**A look at volume per atom and Young's modulus in crystals that contain antimony**

None of the values below were measured. The volume per atom and Young's modulus of these 17 crystals that contain antimony were calculated with PBE in VASP.

| crystal | structure | volume per atom (Å³) | Young's modulus (GPa) |
|---|---|---|---|
| Mg3SbAs | C2/m | 24.226 | 49.39 |
| In4SbAs3 | P-43m | 31.285 | 58.97 |
| Al4Bi2SbP | P3m1 | 29.042 | 64.36 |
| Ga3SbP2 | Imm2 | 23.566 | 102.79 |
| AlGa4SbAs4 | Imm2 | 24.889 | 92.12 |
| Na3SbSe4 | I-43m | 27.012 | 16.40 |
| Ga3SbAs2 | P3m1 | 25.839 | 81.60 |
| Al4Sb3As | P-4m2 | 28.485 | 77.55 |
| TaSbO5 | Pm | 14.125 | 172.94 |
| AlSb | Cmcm | 24.055 | 64.31 |
| Ca6SbAsN2 | Fm-3m | 22.448 | 117.82 |
| Ti4Co4SbAs3 | P-43m | 15.292 | 214.33 |
| GaIn2Sb2As | P3m1 | 32.071 | 58.87 |
| Ga5SbAs2P2 | R3m | 23.746 | 43.83 |
| Al2BSb2As | P3m1 | 24.089 | 96.07 |
| Ba2BiSbO6 | Fm-3m | 16.314 | 151.48 |
| Al3Sb2As | Imm2 | 27.861 | 79.85 |

Looking at Young's modulus alone, Ti4Co4SbAs3 leads with 214.33 GPa, and Na3SbSe4 trails with 16.40 GPa. As a rule, the Young's modulus falls as the volume per atom rises in this table. Not every pair fits. With a volume per atom of 27.861 Å³, Al3Sb2As is ahead of Ga5SbAs2P2 at 23.746 Å³, but its Young's modulus of 79.85 GPa is higher than the 43.83 GPa of Ga5SbAs2P2. Al4Sb3As and Mg3SbAs break the pattern too: Al4Sb3As has the larger volume per atom of the two (28.485 Å³ against 24.226 Å³), yet its Young's modulus of 77.55 GPa is higher than the 49.39 GPa of Mg3SbAs.

Calculations with PBE generally overestimate volumes a little, leaving densities a little too low.